Table of distance to the site's neighbours, maximum gap near the Fermi level and change in volume per atom: point defects in crystals that contain bismuth

The table below lists the distance to the site's neighbours, maximum gap near the Fermi level and change in volume per atom of 11 point defects in crystals that contain bismuth, all calculated with r2SCAN in the unnamed code.

```
crystal,crystal structure,defect,mean distance to neighbours (Å),max. gap near the Fermi level (eV),change in volume (%)
Ti4Bi2O11,C2/m,"Cd-doped, cell of 51 atoms",2.345,2.5,0.11
GaBiTeO6,P312,"Al-doped, cell of 54 atoms",1.916,2.9,-0.52
NaTi2BiO6,R3,"Sb-doped, cell of 40 atoms",1.965,2.8,1.01
Mg2BiAsO6,Cmcm,4.17% P,2.189,1.7,3.16
Al2In2BiP3,Pm,"Si-doped, cell of 32 atoms",2.484,0.4,-2.12
AlBiO3,R3c,"Ti-doped, cell of 40 atoms",2.179,2.1,-1.68
TaBiO4,P-1,"Se-doped, cell of 24 atoms",2.555,2.4,5.54
Y3BiO3,C2/m,"Se-doped, cell of 28 atoms",2.756,0.5,4.30
Ca4Bi2O,I4/mmm,10% Te,3.365,1.3,0.00
MnBi2Se4,C2/m,"Sb-doped, cell of 28 atoms",3.140,1.0,0.13
MoBi6O12,R-3,8.33% S,2.677,1.9,8.95
```

Distance to the site's neighbours and maximum gap near the Fermi level broadly run against each other here: a larger distance to the site's neighbours usually comes with a smaller maximum gap near the Fermi level. It does not hold for Se-doped TaBiO4 against Mg2BiAsO6 with 4.17% P: distance to the site's neighbours 2.555 Å against 2.189 Å, but maximum gap near the Fermi level 2.4 eV against 1.7 eV, so the maximum gap near the Fermi level of Se-doped TaBiO4 is larger.